**Surface energy, ionisation energy and band gap across films with (11-20) faces**

This brief covers 8 films with (11-20) faces. For each, it gives surface energy, ionisation energy and band gap. The values come from PBEsol calculations run in VASP 6.6.1.

| crystal | crystal structure | film | surface energy (J/m²) | ionisation energy (eV) | band gap (eV) |
|---|---|---|---|---|---|
| CaCdF4(11-20) | R-3m | 3.8 Å | 0.514 | 7.5 | 4.368 |
| ZnS(11-20) | P6_3mc | 5.7 Å | 0.535 | 6.2 | 2.703 |
| NbCuO3(11-20) | R-3c | 5.1 Å | 0.762 | 5.8 | 1.648 |
| GaInTe2(11-20) | R-3m | 4.3 Å | 0.268 | 5.2 | 0.439 |
| MgCdSe2(11-20) | R-3m | 7.9 Å | 0.611 | 5.1 | 0.553 |
| Al2CS(11-20) | R3m | 3.4 Å | 0.782 | 4.8 | 1.801 |
| SiGe2Pb(11-20) | R3m | 4.2 Å | 0.623 | 4.7 | 0.279 |
| GaInCu2O4(11-20) | P-3m1 | 7.8 Å | 0.850 | 4.7 | 0.310 |

The trend is positive. A higher ionisation energy usually comes with a larger band gap. The trend fails for GaInTe2(11-20) and Al2CS(11-20). By ionisation energy, GaInTe2(11-20) is ahead: 5.2 eV against 4.8 eV. By band gap, the result is smaller for GaInTe2(11-20): 0.439 eV against 1.801 eV.